# Data on band gaps for crystals of space group P3m1

Calculations with vdW-DF3-opt2 in Quantum ESPRESSO supplied the band gaps shown here for 6 crystals of space group P3m1. Relaxation of the structures had been done with r2SCAN ahead of these runs. The mean atomic mass needs no calculation beyond the formula itself.

```
crystal,mean atomic mass (u),band gap (eV)
ZnCd2Se3,88,0.414
ZnCd2Te3,112,0.524
Ga4Sb3As,90,0.000
Ti3TaAl2C2,50,0.000
ZnCd2S3,64,1.017
Ga4AsP3,56,0.950
```

Here, mean atomic mass and band gap show no consistent connection. For ZnCd2S3 1.017 eV, ZnCd2Se3 0.414 eV, ZnCd2Te3 0.524 eV, where one element moves down its group, the band gap does not move consistently one way.